Computed values of elastic constant C13, lattice parameter a, minimum optical phonon frequency and density for crystals of space group I4/mmm that contain hydrogen

The following table holds calculated elastic constant C13, lattice parameter a, minimum optical phonon frequency and density for 9 crystals of space group I4/mmm that contain hydrogen. The calculations used PET-OMAD-S and were run in UPET.

```
crystal,C13 (GPa),a (Å),min. optical phonon at Γ (cm⁻¹),density (g/cm³)
Ca2ZnH6,34,3.684,99.38,2.908
Li2PdH4,10,4.752,242.91,3.292
Ca2CdH6,34,3.896,-305.37,3.390
TiH2,135,3.175,1162.88,3.973
Ca2HgH6,39,3.937,-396.63,4.889
Sr2HgH6,31,4.127,-292.08,5.699
ZrH2,112,3.506,1065.71,5.782
Ba2HgH6,25,4.279,-196.79,6.207
HfH2,134,3.460,1101.45,11.777
```

In most cases, where the elastic constant C13 is higher, the lattice parameter a is smaller. Ca2HgH6 and Ca2ZnH6 go against this tendency: Ca2HgH6 has the higher elastic constant C13 of the two (39 GPa against 34 GPa), yet its lattice parameter a, 3.937 Å, is larger than that of Ca2ZnH6, 3.684 Å. The series TiH2 135 GPa, ZrH2 112 GPa, HfH2 134 GPa replaces one element by the next one down its group, yet the elastic constant C13 rises at some steps and falls at others.

The table follows the usual convention of reporting imaginary phonon frequencies as negative values. Any such value indicates that the structure is unstable in the form considered.